### Crystals that contain cobalt: calculated shear modulus and elastic constant C11

The values below are shear modulus and elastic constant C11 of 13 crystals that contain cobalt, computed with SevenNet-0 as implemented in SevenNet.

```json
[
  {"crystal": "Co5Cu (P-6m2)", "shear modulus (GPa)": 50.8, "C11 (GPa)": 307.1},
  {"crystal": "Ti3Co3SiGe2 (P-6)", "shear modulus (GPa)": 49.0, "C11 (GPa)": 215.2},
  {"crystal": "TiAlCoIr (P4mm)", "shear modulus (GPa)": 51.4, "C11 (GPa)": 251.2},
  {"crystal": "TiCoSb (half-Heusler)", "shear modulus (GPa)": 33.3, "C11 (GPa)": 165.8},
  {"crystal": "Ti2TaCo8W (R3m)", "shear modulus (GPa)": 61.1, "C11 (GPa)": 300.9},
  {"crystal": "Co2IrSi6 (I4/mmm)", "shear modulus (GPa)": 21.9, "C11 (GPa)": 174.4},
  {"crystal": "MnCo9PtRu (P3m1)", "shear modulus (GPa)": 53.3, "C11 (GPa)": 301.4},
  {"crystal": "Y2Al8Co (P4/mmm)", "shear modulus (GPa)": 32.5, "C11 (GPa)": 115.1},
  {"crystal": "FeCoNi2 (F-43m)", "shear modulus (GPa)": 40.2, "C11 (GPa)": 141.8},
  {"crystal": "Co2NiRuSi8 (R3m)", "shear modulus (GPa)": 13.3, "C11 (GPa)": 171.2},
  {"crystal": "CoNi2Ge6 (I4/mmm)", "shear modulus (GPa)": 18.1, "C11 (GPa)": 128.7},
  {"crystal": "TaNbCo4 (F-43m)", "shear modulus (GPa)": 55.0, "C11 (GPa)": 262.5},
  {"crystal": "GaFeCo2 (Heusler)", "shear modulus (GPa)": 55.7, "C11 (GPa)": 210.4}
]
```

The elastic constant C11 generally follows the shear modulus: a higher shear modulus mostly comes with a higher elastic constant C11. The tendency does not hold for GaFeCo2 and Co5Cu. With 55.7 GPa against 50.8 GPa, GaFeCo2 leads in shear modulus, while its elastic constant C11 of 210.4 GPa is lower than the 307.1 GPa of Co5Cu. The mean shear modulus is 23.9 GPa among the 3 crystals that contain nickel and 46.4 GPa among the others.